We look at 8 crystals of space group P4/mmm in this table. The net spin moment per atom and density of states near the Fermi level were calculated with PBEsol, using VASP 6.6.1. The mean atomic mass is not a calculated result. It follows from the formula.

| crystal | mean atomic mass (u) | net moment per atom (μB) | DOS within 0.2 eV of the Fermi level (states/eV per atom) |
|---|---|---|---|
| K2MnCoF6 | 31 | 0.8 | 0.545 |
| Co3BN3 | 33 | 0.2 | 0.721 |
| SrNi3O4 | 41 | 0.2 | 0.682 |
| ZrCrN2 | 43 | 0.7 | 0.354 |
| V2MnCo | 54 | 0.4 | 0.861 |
| Fe4CoNi2Pt | 74 | 1.7 | 0.914 |
| CoPd3 | 95 | 0.7 | 1.581 |
| PrIn5Rh | 117 | 0.3 | 1.005 |

Of all crystals here, CoPd3 has the highest density of states near the Fermi level: 1.581 states/eV per atom. ZrCrN2 has the lowest density of states near the Fermi level: 0.354 states/eV per atom. Crystals with a higher density of states near the Fermi level tend to have a higher mean atomic mass as well. Compare Co3BN3 with ZrCrN2. The density of states near the Fermi level is 0.721 states/eV per atom for Co3BN3 and 0.354 states/eV per atom for ZrCrN2. By the tendency, you would expect the opposite of what we find: the mean atomic mass of Co3BN3 is lower, 33 u against 43 u.